So far, 10 crystals that contain aluminium have been calculated with AM05 in VASP 6.6.1, and their minimum direct gap, volume per atom and density are listed in the table.

```
crystal    structure  minimum direct gap (eV)  volume per atom (Å³)  density (g/cm³)
AlAgTe2        I-42d                      1.1                  30.2            5.360
AlAgSe2        I-42d                      1.1                  24.3            5.004
AlAgS2         I-42d                      1.9                  20.8            3.965
NbAlPb2O6     P4/mmm                      0.8                  12.2            8.613
AlPb2SbO6     P4/mmm                      1.1                  12.1            9.018
Al4C3           R-3m                      1.9                  11.5            2.978
ScAl3N4        P-43m                      3.6                  11.4            3.315
AlGa2InO6         R3                      2.9                  10.2            6.164
HfAl2SnO6     P4/mmm                      2.2                  10.0            7.445
CaZrAl2O6     P4/mmm                      2.4                   9.7            4.800
```

For volume per atom, the range runs from 9.7 Å³ for CaZrAl2O6 up to 30.2 Å³ for AlAgTe2. Where the minimum direct gap is larger, the volume per atom is usually smaller. The trend does not hold for AlAgTe2 and NbAlPb2O6. Although AlAgTe2 has the larger minimum direct gap (1.1 eV against 0.8 eV), its volume per atom is larger: 30.2 Å³ against 12.2 Å³. Another exception concerns AlAgS2 and AlPb2SbO6. With 1.9 eV against 1.1 eV, AlAgS2 has the larger minimum direct gap of the two, but its volume per atom (20.8 Å³) is larger than that of AlPb2SbO6 (12.1 Å³). Going down the group in AlAgS2 20.8 Å³, AlAgSe2 24.3 Å³, AlAgTe2 30.2 Å³, the volume per atom increases every time. Of the crystals listed, 3 contain silver. Their mean volume per atom is 25.1 Å³, while the remaining ones average 11.0 Å³.